Data for crystals of space group P6_3/mmc: calculated density and volume per atom

We calculated the density and volume per atom of 9 crystals of space group P6_3/mmc with RPBE. The calculations were run in GPAW 26.7.0, and the results are collected in the table below. The mean atomic mass is not a result of the calculations. It follows directly from the chemical formula.

| crystal | density (g/cm³) | volume per atom (Å³) | mean atomic mass (u) |
|---|---|---|---|
| TaGe | 9.27 | 22.720 | 127 |
| SrAuAs | 7.50 | 26.523 | 120 |
| Ge | 4.90 | 24.601 | 73 |
| MnNiGe | 7.87 | 13.096 | 62 |
| TiGe | 4.50 | 22.232 | 60 |
| NbC | 6.52 | 13.351 | 52 |
| Li3Sb | 2.89 | 20.504 | 36 |
| Li3P | 1.41 | 15.285 | 13 |
| C | 3.44 | 5.793 | 12 |

The volume per atom and the mean atomic mass tend to go together here. Where the volume per atom is larger, the mean atomic mass is mostly higher as well. Li3Sb and MnNiGe show an exception. The volume per atom is larger for Li3Sb (20.504 Å³, against 13.096 Å³ for MnNiGe), yet the mean atomic mass of Li3Sb is lower: 36 u against 62 u. The largest volume per atom in the table belongs to SrAuAs (26.523 Å³). The smallest volume per atom belongs to C (5.793 Å³).